The table below gives the minimum direct gaps of 9 crystals that contain scandium, as calculated with WC in FLEUR MaX-R8.1. The calculations were done on structures that had previously been relaxed with PBEsol. The mean atomic mass is listed for reference. It follows from the formula and is not a result of the calculations.

```
crystal,mean atomic mass (u),minimum direct gap (eV)
ScGa2N3 (P3m1),37.74,2.1
ScAs (zinc blende),59.94,1.5
LaScAl2O6 (Fm-3m),33.38,1.8
Sc3GaO6 (R3),30.06,4.4
La2ScAlN4 (R3m),50.72,0.2
Ba2LiScO4 (P4/mmm),48.82,2.0
ScAl2InO6 (I-42m),30.97,1.7
Sc2O3 (R3m),27.58,3.6
ScGa2InO6 (R3),39.52,2.8
```

The largest minimum direct gap in the table is found for Sc3GaO6 (4.4 eV), and the smallest for La2ScAlN4 (0.2 eV). The minimum direct gap and the mean atomic mass broadly run in opposite directions: the crystals with a larger minimum direct gap mostly have a lower mean atomic mass. This does not hold for ScGa2InO6 and ScAl2InO6. The minimum direct gap of ScGa2InO6 is larger (2.8 eV against 1.7 eV), but its mean atomic mass is higher, at 39.52 u against 30.97 u. For the 3 crystals that contain aluminium, the mean minimum direct gap is 1.2 eV. For the remaining ones, it is 2.7 eV.